**Calculated ionisation energy, electron affinity and band gap of films that contain selenium**

Here we collect 14 films that contain selenium. For each one the table gives the ionisation energy, electron affinity and band gap, calculated with PBE using CP2K. The geometries come from an earlier relaxation with PBEsol.

```json
[
  {"crystal": "TaInSe2S2(001)", "crystal structure": "P2_1/c", "film": "12.7 Å", "ionisation energy (eV)": 5.8, "electron affinity (eV)": 5.53, "band gap (eV)": 0.283},
  {"crystal": "CuAgSnSe3(010)", "crystal structure": "Cm", "film": "6.2 Å", "ionisation energy (eV)": 5.0, "electron affinity (eV)": 4.81, "band gap (eV)": 0.208},
  {"crystal": "Hg5TeSe2S2(100)", "crystal structure": "Imm2", "film": "8.7 Å", "ionisation energy (eV)": 5.1, "electron affinity (eV)": 4.63, "band gap (eV)": 0.475},
  {"crystal": "HgSe(10-10)", "crystal structure": "P3_121", "film": "6.1 Å", "ionisation energy (eV)": 5.2, "electron affinity (eV)": 4.44, "band gap (eV)": 0.808},
  {"crystal": "Hg2SeS(010)", "crystal structure": "Cm", "film": "6.4 Å", "ionisation energy (eV)": 5.6, "electron affinity (eV)": 4.36, "band gap (eV)": 1.231},
  {"crystal": "ScInSe3(11-20)", "crystal structure": "P6_3/mmc", "film": "4.3 Å", "ionisation energy (eV)": 5.7, "electron affinity (eV)": 4.20, "band gap (eV)": 1.479},
  {"crystal": "MnCdTeSe(11-20)", "crystal structure": "R3m", "film": "8.7 Å", "ionisation energy (eV)": 4.7, "electron affinity (eV)": 4.15, "band gap (eV)": 0.561},
  {"crystal": "Sc2GeTe2Se2(100)", "crystal structure": "Imm2", "film": "5.6 Å", "ionisation energy (eV)": 4.7, "electron affinity (eV)": 4.15, "band gap (eV)": 0.588},
  {"crystal": "Pb3Te2Se(10-10)", "crystal structure": "P-3m1", "film": "7.7 Å", "ionisation energy (eV)": 4.6, "electron affinity (eV)": 4.00, "band gap (eV)": 0.565},
  {"crystal": "Zn5Te4Se(100)", "crystal structure": "I-4", "film": "9.5 Å", "ionisation energy (eV)": 5.2, "electron affinity (eV)": 3.80, "band gap (eV)": 1.366},
  {"crystal": "Pb4TeSe2S(110)", "crystal structure": "P4mm", "film": "12.3 Å", "ionisation energy (eV)": 4.4, "electron affinity (eV)": 3.66, "band gap (eV)": 0.726},
  {"crystal": "Cs2Pt3Se2S2(110)", "crystal structure": "Fmm2", "film": "5.6 Å", "ionisation energy (eV)": 3.3, "electron affinity (eV)": 3.06, "band gap (eV)": 0.263},
  {"crystal": "Pb5SeS4(11-20)", "crystal structure": "R-3m", "film": "4.2 Å", "ionisation energy (eV)": 4.7, "electron affinity (eV)": 3.04, "band gap (eV)": 1.669},
  {"crystal": "CsBSe3(001)", "crystal structure": "P2_1/c", "film": "5.9 Å", "ionisation energy (eV)": 4.5, "electron affinity (eV)": 2.88, "band gap (eV)": 1.638}
]
```

If you compare pairs of crystals, the one with the higher ionisation energy mostly also has the larger electron affinity. An example that breaks the pattern: ScInSe3(11-20) (ionisation energy 5.7 eV, electron affinity 4.20 eV) and CuAgSnSe3(010) (ionisation energy 5.0 eV, electron affinity 4.81 eV). Although the ionisation energy of ScInSe3(11-20) is higher, its electron affinity is smaller.